# Table of longitudinal speed of sound and birefringence, crystals that contain oxygen

Calculated values of longitudinal speed of sound and birefringence for 9 crystals that contain oxygen follow. Method: PBE. Program: VASP.

| crystal | longitudinal speed of sound (km/s) | birefringence, extraordinary less ordinary index |
|---|---|---|
| MgO (rock salt) | 9.45 | 0.0000 |
| Ba3Zr2TiO9 (P-3m1) | 6.79 | -0.0028 |
| Ba2ZrHfO6 (P4/mmm) | 6.31 | 0.0007 |
| LaLuGa2O6 (P4/mmm) | 6.15 | 0.0022 |
| ZnO (rock salt) | 6.12 | 0.0000 |
| ZnIn4CdO8 (F-43m) | 5.46 | 0.0000 |
| LuGaO3 (R3c) | 5.17 | -0.0390 |
| Yb4S3O (Pm-3m) | 4.10 | 0.0000 |
| Ba4Se3O (Pm-3m) | 3.78 | 0.0000 |

Across these crystals, the longitudinal speed of sound does not follow the birefringence in any clear way. MgO has the highest longitudinal speed of sound in the table (9.45 km/s), and Ba4Se3O has the lowest longitudinal speed of sound (3.78 km/s).